Films with (100) faces: mean nearest-neighbour distance, work function and density of states near the Fermi level

Below you'll find the mean nearest-neighbour distance, work function and density of states near the Fermi level of 11 films with (100) faces. Everything was calculated in Quantum ESPRESSO at the PBEsol level.

```
crystal	crystal structure	film	mean nearest-neighbour distance (Å)	work function (eV)	DOS within 0.2 eV of the Fermi level (states/eV per atom)
HfNbO4(100)	P-42_1m	4.8 Å	1.906	3.82	0.414
RuWO4(100)	Cmmm	10.1 Å	1.921	5.59	0.613
HfTi3B2C2(100)	–	9 Å, Hf at the surface	2.016	3.31	0.376
Ti2CN(100)	Pmmn	9.0 Å	2.034	3.71	0.429
CoPdGe2(100)	Pmn2_1	10.2 Å	2.345	4.61	0.494
Co3Pd(100)	Imm2	5.1 Å	2.384	4.54	1.249
Al4CuRu(100)	I422	5.9 Å	2.477	4.25	0.705
LaMnSi(100)	P4/nmm	10.0 Å	2.490	2.92	0.816
Ti2Mo3(100)	C2/m	6.3 Å	2.557	3.43	1.278
LiZr(100)	P4/nmm	6.0 Å	2.948	3.13	1.164
CaLi2(100)	I4/mmm	17.1 Å	3.150	2.92	0.825
```

In most cases, a crystal with a higher density of states near the Fermi level also has a larger mean nearest-neighbour distance. One exception is RuWO4(100) against Ti2CN(100): RuWO4(100) has the higher density of states near the Fermi level (0.613 states/eV per atom versus 0.429 states/eV per atom), but its mean nearest-neighbour distance is smaller, 1.921 Å versus 2.034 Å. The range of mean nearest-neighbour distance runs from 1.906 Å for HfNbO4(100) up to 3.150 Å for CaLi2(100). With density of states near the Fermi level at 0.816 states/eV per atom and 0.825 states/eV per atom, LaMnSi(100) and CaLi2(100) are practically twins there, but not in mean nearest-neighbour distance, where they have 2.490 Å and 3.150 Å.